**Crystals of space group Pmm2 that contain tin: shear modulus and minimum optical phonon frequency**

Calculations with MACE-MPA-0 in MACE 0.3.16 give the shear modulus and minimum optical phonon frequency of 18 crystals of space group Pmm2 that contain tin, collected in the table below. Mean atomic mass comes straight from the formula rather than from the calculations.

<table>
<tr><th>crystal</th><th>shear modulus (GPa)</th><th>mean atomic mass (u)</th><th>min. optical phonon at Γ (cm⁻¹)</th></tr>
<tr><td>Cu3Pd3Sn2</td><td>34</td><td>93.41</td><td>72.53</td></tr>
<tr><td>Ba10Al10InSn</td><td>18</td><td>85.30</td><td>33.32</td></tr>
<tr><td>NiCu4PdSn2</td><td>39</td><td>82.09</td><td>78.71</td></tr>
<tr><td>Ge4SnPb3</td><td>13</td><td>128.85</td><td>28.05</td></tr>
<tr><td>SiGeSn2</td><td>16</td><td>84.53</td><td>52.90</td></tr>
<tr><td>AgPd2Sn</td><td>22</td><td>109.86</td><td>50.55</td></tr>
<tr><td>Zn3Ni3Sn2</td><td>24</td><td>76.20</td><td>43.46</td></tr>
<tr><td>Co2AgSn</td><td>33</td><td>86.11</td><td>62.23</td></tr>
<tr><td>AlGe2Sn</td><td>20</td><td>72.74</td><td>36.75</td></tr>
<tr><td>Ni12Sn3Sb</td><td>54</td><td>73.89</td><td>67.34</td></tr>
<tr><td>Cu12Sn3Sb</td><td>31</td><td>77.53</td><td>47.77</td></tr>
<tr><td>Cu5AgSn2</td><td>28</td><td>82.88</td><td>76.59</td></tr>
<tr><td>CoAg2Sn</td><td>25</td><td>98.35</td><td>51.78</td></tr>
<tr><td>CuAu2Pd3Sn2</td><td>20</td><td>126.77</td><td>45.42</td></tr>
<tr><td>Ta3Nb3Sn2</td><td>65</td><td>132.37</td><td>61.62</td></tr>
<tr><td>Co3Cu3Sn2</td><td>47</td><td>75.61</td><td>82.39</td></tr>
<tr><td>Ag12Sn3Sb</td><td>18</td><td>110.77</td><td>35.73</td></tr>
<tr><td>Co3Ag3Sn2</td><td>31</td><td>92.23</td><td>54.06</td></tr>
</table>

As a rule, minimum optical phonon frequency and shear modulus rise together in this table. Not every pair fits. With a minimum optical phonon frequency of 52.90 cm⁻¹, SiGeSn2 is ahead of Zn3Ni3Sn2 at 43.46 cm⁻¹, but its shear modulus of 16 GPa is lower than the 24 GPa of Zn3Ni3Sn2. Looking at shear modulus alone, Ta3Nb3Sn2 leads with 65 GPa, and Ge4SnPb3 trails with 13 GPa.